# Computed lattice parameter c and mean nearest-neighbour distance across crystals of space group I-42m that contain oxygen

Calculated lattice parameter c and mean nearest-neighbour distance for 10 crystals of space group I-42m that contain oxygen (LDA, the unnamed code).

```
crystal    c (Å)  mean nearest-neighbour distance (Å)
LaLuAl2O6  7.456                               1.9688
LuScAl2O6  7.205                               1.9082
SrCaSn2O6  8.118                               2.1210
SrTiAl2O6  7.278                               1.9376
BaEuTi2O6  7.815                               2.0828
SrZrAl2O6  7.435                               1.9583
SrCaHf2O6  8.165                               2.1356
Cs2RbTaO8  7.696                               1.8484
SrCaPb2O6  8.469                               2.2034
SrAl2SnO6  7.365                               1.9625
```

In crystals whose lattice parameter c is larger, the mean nearest-neighbour distance is mostly larger. Cs2RbTaO8 goes against this: its lattice parameter c is larger than that of SrAl2SnO6 (7.696 Å against 7.365 Å), yet its mean nearest-neighbour distance of 1.8484 Å is smaller than the 1.9625 Å of SrAl2SnO6. The largest mean nearest-neighbour distance in the table is that of SrCaPb2O6 (2.2034 Å), the smallest that of Cs2RbTaO8 (1.8484 Å).